Crystals that contain niobium: mean nearest-neighbour distance and minimum optical phonon frequency

Below are 6 crystals that contain niobium. The columns give their mean nearest-neighbour distance and minimum optical phonon frequency. These values come from AM05 calculations in Quantum ESPRESSO. The mean atomic mass does not come from the calculations. The formula fixes it.

```
crystal         mean nearest-neighbour distance (Å)  min. optical phonon at Γ (cm⁻¹)  mean atomic mass (u)
NbP (I4_1md)                                 2.5142                              182                  61.9
NbAs (I4_1md)                                2.6022                              146                  83.9
CsNbO3 (P4mm)                                2.1114                               82                  54.8
NbAlO4 (P-4m2)                               1.9031                               24                  30.6
KNbO3 (P4mm)                                 2.0884                             -124                  36.0
ScNbO4 (P-4m2)                               2.0043                             -146                  33.6
```

The highest minimum optical phonon frequency belongs to NbP, with 182 cm⁻¹. The lowest belongs to ScNbO4, with -146 cm⁻¹. Crystals with a higher minimum optical phonon frequency mostly have a larger mean nearest-neighbour distance as well. This is a tendency, not a strict rule. NbP and NbAs go against this tendency. NbP has the higher minimum optical phonon frequency, 182 cm⁻¹ against 146 cm⁻¹. Yet its mean nearest-neighbour distance is smaller, 2.5142 Å against 2.6022 Å.

Read each negative frequency in the table as an imaginary one. Imaginary frequencies indicate that this arrangement of atoms is not stable.